The data cover 8 crystals of space group R-3m. Their density, volume per atom, Fermi velocity and density of states near the Fermi level were computed in Quantum ESPRESSO at the PBEsol level.

| crystal | density (g/cm³) | volume per atom (Å³) | mean Fermi velocity (×10⁵ m/s) | DOS within 0.2 eV of the Fermi level (states/eV per atom) |
|---|---|---|---|---|
| InSn | 7.5 | 25.794 | 13.275 | 0.5 |
| AlPb | 7.9 | 24.474 | 12.801 | 0.5 |
| CaGa2 | 4.2 | 23.590 | 7.113 | 0.5 |
| WMo | 14.6 | 15.893 | 6.859 | 0.8 |
| BaAg2Pb | 8.1 | 28.632 | 6.741 | 0.3 |
| P | 3.4 | 15.043 | 6.662 | 0.2 |
| TaAgP2 | 8.8 | 16.492 | 3.968 | 0.3 |
| CdSiN2 | 4.6 | 15.112 | 2.541 | 0.2 |

In most cases, the crystal with the higher density of states near the Fermi level also has the higher Fermi velocity. Some pairs break this pattern. WMo and InSn go against this tendency. WMo has the higher density of states near the Fermi level of the two (0.8 states/eV per atom against 0.5 states/eV per atom). Yet its Fermi velocity is lower (6.859 ×10⁵ m/s against 13.275 ×10⁵ m/s). InSn has the highest Fermi velocity, with 13.275 ×10⁵ m/s. CdSiN2 has the lowest, with 2.541 ×10⁵ m/s.